**Calculated density of states near the Fermi level, density, minimum optical phonon frequency and maximum zone-centre phonon frequency without LO shift of crystals of space group P4/mmm**

For 6 crystals of space group P4/mmm, I calculated the density of states near the Fermi level, density, minimum optical phonon frequency and maximum zone-centre phonon frequency without LO shift with LDA, using GPAW. The values are collected below.

```
crystal	DOS within 0.2 eV of the Fermi level (states/eV per atom)	density (g/cm³)	min. optical phonon at Γ (cm⁻¹)	max. phonon at Γ, no LO shift (cm⁻¹)
NbAlIr2	0.454	14.8	106.82	364.09
ZnNi	0.281	9.4	231.45	278.06
NiCu2Hg	0.293	12.6	106.49	232.26
Ta3Nb	1.362	15.4	103.18	196.72
CoNiSi2	0.496	6.9	119.54	402.83
Al2CoRu	0.579	7.4	185.04	394.89
```

The highest density in the table belongs to Ta3Nb (15.4 g/cm³), and the lowest to CoNiSi2 (6.9 g/cm³). On the whole, the maximum zone-centre phonon frequency without LO shift runs against the density: where the density is higher, the maximum zone-centre phonon frequency without LO shift is usually lower. Compare NbAlIr2 with ZnNi. The density is 14.8 g/cm³ for NbAlIr2 and 9.4 g/cm³ for ZnNi, so it is higher for NbAlIr2, yet the maximum zone-centre phonon frequency without LO shift of NbAlIr2, 364.09 cm⁻¹, is higher than the 278.06 cm⁻¹ of ZnNi. With LDA, the calculated volumes are usually a little too small, which makes the densities a little too high.